Table of Poisson's ratio, bulk modulus and volume per atom for crystals of space group P4/mmm that contain cobalt

The Poisson's ratio, bulk modulus and volume per atom in the following table are calculated values. They were obtained with PET-OMat-S in UPET for 10 crystals of space group P4/mmm that contain cobalt.

| crystal | Poisson's ratio | bulk modulus (GPa) | volume per atom (Å³) |
|---|---|---|---|
| MnCo | 0.19 | 156.5 | 10.67 |
| Mn4FeCo3 | 0.26 | 169.1 | 11.40 |
| CoCu | 0.36 | 171.0 | 11.41 |
| Cr2CoPd | 0.25 | 185.4 | 12.15 |
| CoMoSi2 | 0.34 | 199.5 | 12.53 |
| TiCo2W | 0.38 | 212.4 | 13.07 |
| TaVCo2 | 0.34 | 190.1 | 13.07 |
| Al4CoNiPt2 | 0.34 | 172.5 | 13.38 |
| TaAl2Co | 0.29 | 157.0 | 14.48 |
| TiAl5Co | 0.23 | 106.6 | 15.38 |

- As a tendency, a crystal with a higher Poisson's ratio also has a higher bulk modulus.
- CoCu and Cr2CoPd go against this tendency. The Poisson's ratio is 0.36 for CoCu and 0.25 for Cr2CoPd, so it is higher for CoCu, but the bulk modulus of CoCu is lower: 171.0 GPa compared with 185.4 GPa.
- The highest Poisson's ratio in the table belongs to TiCo2W and the lowest Poisson's ratio to MnCo.